The effective electron mass, static permittivity and minimum optical phonon frequency shown here were calculated for 7 crystals that contain lead with VASP at the PBE level.

```
crystal    structure  electron mass (mₑ)  static relative permittivity  min. optical phonon at Γ (cm⁻¹)
Mg3PbF8        Pm-3m               0.778                         29.93                          -197.89
Ba2HfPbO6      Fm-3m               0.302                         45.33                           -91.75
Ba2ZrPbO6      Fm-3m               0.360                         45.69                           -85.13
CdPbTeSe        Pmm2               0.281                         12.68                            30.26
Ba2TiPbO6      Fm-3m               0.359                         62.69                            35.15
MgCdPb2O4         Pm               0.599                         11.52                            45.60
BaTi2PbO6       P4mm               0.765                         41.16                            83.86
```

Across these crystals, the static permittivity varies without a clear dependence on the effective electron mass. At 0.778 mₑ, the effective electron mass of Mg3PbF8 is the largest in the table. At 0.281 mₑ, that of CdPbTeSe is the smallest. No steady trend in effective electron mass appears down the group: Ba2TiPbO6 0.359 mₑ, Ba2ZrPbO6 0.360 mₑ, Ba2HfPbO6 0.302 mₑ.

The table reports imaginary phonon frequencies as negative numbers. Where one appears, the structure is not stable in this form.